Table entries give the change in volume per atom, distance to the site's neighbours and substitution energy for 10 phosphorus-doped crystals. These values come from LDA calculations carried out in Quantum ESPRESSO.

| crystal | crystal structure | defect | change in volume (%) | mean distance to neighbours (Å) | substitution energy (eV) |
|---|---|---|---|---|---|
| ZnS | P6_3mc | P-doped, cell of 32 atoms | -0.091 | 2.2744 | 2.46 |
| Ti2SeS | Pmm2 | P-doped, +1.2% biaxial strain in the (010) plane, cell of 32 atoms | 0.227 | 2.4684 | 1.06 |
| ZrVC2 | P4/mmm | P-doped, cell of 32 atoms | 2.959 | 2.3936 | -0.26 |
| ZrHfCN | R3m | P-doped, cell of 28 atoms | 2.989 | 2.4339 | 1.07 |
| Ti2Nb2CN3 | I4/mmm | P-doped, cell of 32 atoms | 3.267 | 2.3399 | 3.60 |
| AlB5N6 | Cm | P-doped, cell of 48 atoms | 3.421 | 1.8315 | 4.88 |
| SrO | rock salt | P-doped, cell of 32 atoms | 4.325 | 2.7486 | 7.14 |
| SrNbO3 | P4/mbm | P-doped, cell of 30 atoms | 4.621 | 2.2576 | 6.11 |
| WO3 | P4/nmm | P-doped, −0.8% biaxial strain in the (001) plane, cell of 32 atoms | 6.625 | 2.1986 | 6.97 |
| Na4Br2O | I4/mmm | P-doped, cell of 35 atoms | 8.030 | 2.5695 | 6.09 |

The distance to the site's neighbours ranges from 1.8315 Å for P-doped AlB5N6 to 2.7486 Å for P-doped SrO. No clear trend connects the substitution energy with the distance to the site's neighbours here. A mean distance to the site's neighbours of 2.2018 Å is found for the 3 crystals that contain nitrogen. The rest of the table gives a mean of 2.4158 Å. The defects are neutral. Their energies refer to atoms exchanged with the pure elements.